The table lists volume per atom, longitudinal speed of sound, Poisson's ratio and elastic constant C44 for 11 crystals of space group P6_3/mmc. All values were calculated with SevenNet-0 in SevenNet 0.13.0.

```
crystal   volume per atom (Å³)  longitudinal speed of sound (km/s)  Poisson's ratio  C44 (GPa)
Ti3Al3C5                 10.83                               9.459           0.2549     119.08
Zr2TeC                   18.48                               5.436           0.2756      72.01
Nb3Al3C5                 11.59                               7.848           0.2895     101.38
NaFeSn                   20.16                               3.581           0.3046      11.79
Hf2GaC                   16.69                               4.177           0.3197      48.35
ScTlS2                   23.45                               3.425           0.3203      11.63
Zr2TlC                   18.95                               4.215           0.3316      34.84
Zr2SnC                   18.27                               5.063           0.3430      46.73
LaNbGe3                  21.04                               4.325           0.3654      15.73
Mn2Mo                    12.37                               5.586           0.4093      38.57
V2Mo                     14.19                               5.728           0.4431      35.34
```

119.08 GPa for Ti3Al3C5 is the highest elastic constant C44 listed. The lowest is 11.63 GPa, for ScTlS2. Elastic constant C44 and volume per atom tend to move in opposite directions. A higher elastic constant C44 usually comes with a smaller volume per atom.

The tendency does not always hold. For Zr2TeC, the elastic constant C44 is higher than for Mn2Mo (72.01 GPa against 38.57 GPa), and still its volume per atom is larger (18.48 Å³ against 12.37 Å³). Split the table into the 6 crystals that contain carbon and the rest. The mean elastic constant C44 is 70.40 GPa in the first group and 22.61 GPa in the second.